# Computed density, volume per atom and maximum zone-centre phonon frequency without LO shift of crystals of four elements

The table lists density, volume per atom and maximum zone-centre phonon frequency without LO shift for 14 crystals of four elements. I calculated all values with PET-MAD-S 1.6 in UPET.

| crystal | density (g/cm³) | volume per atom (Å³) | max. phonon at Γ, no LO shift (cm⁻¹) |
|---|---|---|---|
| HfWH2O6 (R-3) | 8.5 | 9.0 | 1333.7 |
| Ga2CuGeN4 (P-6m2) | 6.3 | 10.9 | 716.2 |
| HfMoCN (R3m) | 11.3 | 11.1 | 648.0 |
| Ta2WCN2 (Pm) | 14.3 | 11.4 | 742.0 |
| LuAgAs4O12 (P-1) | 5.1 | 13.9 | 956.0 |
| ZrHfSiN (R3m) | 8.5 | 15.3 | 519.5 |
| TlAgGeF6 (F-43m) | 5.5 | 16.8 | 606.6 |
| LiCdAuSn (F-43m) | 9.5 | 19.0 | 256.3 |
| Al2BSbP2 (P3m1) | 3.5 | 19.9 | 662.3 |
| Ca3BBr3N2 (R32) | 3.0 | 24.9 | 1744.1 |
| Na2AlAuCl6 (P4/mmm) | 3.1 | 25.5 | 482.9 |
| Ga2In4Sb3P3 (P3m1) | 5.2 | 28.2 | 342.6 |
| SnSb2Te2S2 (I-4m2) | 5.7 | 28.4 | 223.8 |
| KNaAgI3 (Pmm2) | 3.9 | 38.9 | 195.3 |

Of all entries, Ca3BBr3N2 has the highest maximum zone-centre phonon frequency without LO shift (1744.1 cm⁻¹) and KNaAgI3 the lowest (195.3 cm⁻¹). The maximum zone-centre phonon frequency without LO shift and the volume per atom tend to move in opposite directions here. Compare Ca3BBr3N2 and HfMoCN. The maximum zone-centre phonon frequency without LO shift of Ca3BBr3N2 is higher (1744.1 cm⁻¹ against 648.0 cm⁻¹), but its volume per atom, 24.9 Å³, is larger than that of HfMoCN, 11.1 Å³.